# Data: formation energy and mean nearest-neighbour distance of crystals of four elements

For each of 12 crystals of four elements, the table gives formation energy and mean nearest-neighbour distance. These are PET-OMat-S results obtained with UPET.

```
crystal,structure,formation energy (eV/atom),mean nearest-neighbour distance (Å)
Co2PtRuSi8,Pmm2,-0.4094,2.350
Al3In3As4P2,Cm,-0.3540,2.499
InNi3Cu3Sn,Pmm2,0.2587,2.454
PbBiSbTe4,I-4m2,-0.1223,3.085
BeCd5Te4Se2,P3m1,-0.4511,2.686
NbAlRhRu,P4mm,-0.6078,2.638
GaIn6SbAs6,R3m,-0.2239,2.654
B3AsPN,P3m1,-0.0325,1.811
MgZn4Te4Se,Imm2,-0.5836,2.647
Ti4CoNiCu2,P4mm,-0.1975,2.543
ZnIn2TeSe3,Cm,-0.5434,2.572
Ti4AlGaC2,P-6m2,-0.7623,2.301
```

The formation energy of InNi3Cu3Sn, 0.2587 eV/atom, is the highest in the table. That of Ti4AlGaC2, -0.7623 eV/atom, is the lowest. No clear connection between formation energy and mean nearest-neighbour distance is apparent here. The 3 crystals that contain aluminium have a mean formation energy of -0.5747 eV/atom, the others one of -0.2561 eV/atom.

Calculations of this kind do not determine which crystals can be made. Some of those listed exist only on paper.